Calculated density of states near the Fermi level, density and volume per atom of crystals that contain copper

Here we have calculated the density of states near the Fermi level, density and volume per atom for 10 crystals that contain copper, using r2SCAN as the method and the unnamed code as the program, and collected the results in a table. The mean atomic mass is listed only for comparison, since it can be found from the formula without any calculation.

| crystal | structure | mean atomic mass (u) | DOS within 0.2 eV of the Fermi level (states/eV per atom) | density (g/cm³) | volume per atom (Å³) |
|---|---|---|---|---|---|
| ZrAlCuAg | P4mm | 72 | 0.592 | 7.29 | 16.50 |
| MgScCu2 | Heusler | 49 | 0.605 | 5.10 | 15.98 |
| ZrCu | Cmcm | 77 | 0.895 | 7.39 | 17.39 |
| LaCu2 | P6/mmm | 89 | 0.585 | 7.14 | 20.62 |
| ZnCuO2 | C2/m | 40 | 0.563 | 7.05 | 9.48 |
| TiCuAgRu | P4mm | 80 | 0.301 | 9.12 | 14.58 |
| Cu2SiP2 | Pmmm | 43 | 0.370 | 4.76 | 15.15 |
| Zn2CuAg | P4/mmm | 76 | 0.234 | 8.99 | 13.96 |
| CdCu2SnO4 | P-3m1 | 53 | 0.342 | 6.08 | 14.41 |
| AlCuAg2 | Pmm2 | 77 | 0.305 | 8.38 | 15.18 |

Reading down the column, we find that the volume per atom is largest for LaCu2, at 20.62 Å³, and smallest for ZnCuO2, at 9.48 Å³. As a rule of thumb for this table, a higher density of states near the Fermi level mostly comes with a larger volume per atom, even if not every pair of crystals follows it. An exception can be found in ZnCuO2 and TiCuAgRu. With 0.563 states/eV per atom, ZnCuO2 has a higher density of states near the Fermi level than TiCuAgRu with 0.301 states/eV per atom, yet its volume per atom (9.48 Å³) is smaller than the volume per atom of TiCuAgRu (14.58 Å³). A second exception comes from MgScCu2 and LaCu2. Of the two, MgScCu2 has the higher density of states near the Fermi level, 0.605 states/eV per atom against 0.585 states/eV per atom, yet its volume per atom of 15.98 Å³ is smaller than the 20.62 Å³ of LaCu2.